Calculated volume per atom, band gap and formation energy of crystals of space group R-3m that contain strontium

Below are 7 crystals of space group R-3m that contain strontium with their volume per atom, band gap and formation energy. The values come from calculations with rev-vdW-DF2, run in CP2K 2026.2.

```
crystal  volume per atom (Å³)  band gap (eV)  formation energy (eV/atom)
SrCaCl4                  26.8            4.9                     -2.6673
SrCaBr4                  32.1            3.8                     -2.3495
SrCN2                    17.4            3.0                     -0.9527
SrAs2C                   34.1            0.7                      0.2170
CsSr4                    60.2            0.0                      0.0615
BaSr4                    56.1            0.0                     -0.0015
Sr2N                     29.6            0.0                     -0.6973
```

The volume per atom ranges from 17.4 Å³ for SrCN2 to 60.2 Å³ for CsSr4. The volume per atom and the formation energy tend to rise together. A larger volume per atom mostly goes with a higher formation energy. The tendency does not hold for SrCaCl4 and SrCN2. The volume per atom of SrCaCl4 is larger (26.8 Å³, against 17.4 Å³ for SrCN2). Its formation energy is lower (-2.6673 eV/atom, against -0.9527 eV/atom).